**Summary of mean nearest-neighbour distance and surface energy for films with (010) faces**

For 11 films with (010) faces, the mean nearest-neighbour distance and surface energy were calculated with SevenNet-0, using SevenNet, and are summarised in the table.

```
crystal        crystal structure    film  mean nearest-neighbour distance (Å)  surface energy (J/m²)
Te(010)                    Pm-3m   6.8 Å                               3.0706                    0.1
Li2Au3Sn(010)               C2/m   4.2 Å                               2.6948                    0.5
TiRuO4(010)                 Cmmm  10.0 Å                               1.9178                    0.7
HfO2(010)                   Pnma   4.9 Å                               2.0218                    0.7
NbAlO4(010)                 Pbcn  16.9 Å                               1.8659                    1.0
Fe5Ni(010)                  Cmmm   5.9 Å                               2.4244                    1.4
CoNiSiGe(010)             Pmn2_1  10.5 Å                               2.3271                    1.6
NiCu5(010)                  C2/m   3.8 Å                               2.4577                    1.6
MgZnO2(010)                 C2/m   6.1 Å                               2.0092                    1.7
NbMo2(010)                  Fmmm  11.3 Å                               2.7260                    2.3
NbW(010)                    Cmmm  11.3 Å                               2.7288                    2.7
```

- For Te(010), a mean nearest-neighbour distance of 3.0706 Å is obtained, the largest in the table. The smallest, 1.8659 Å, is obtained for NbAlO4(010).
- A clear connection between the mean nearest-neighbour distance and the surface energy is not apparent in these data.
- Nearly equal values of the mean nearest-neighbour distance are found for Li2Au3Sn(010) and NbMo2(010) (2.6948 Å, 2.7260 Å), but the surface energy is clearly different (0.5 J/m² against 2.3 J/m²).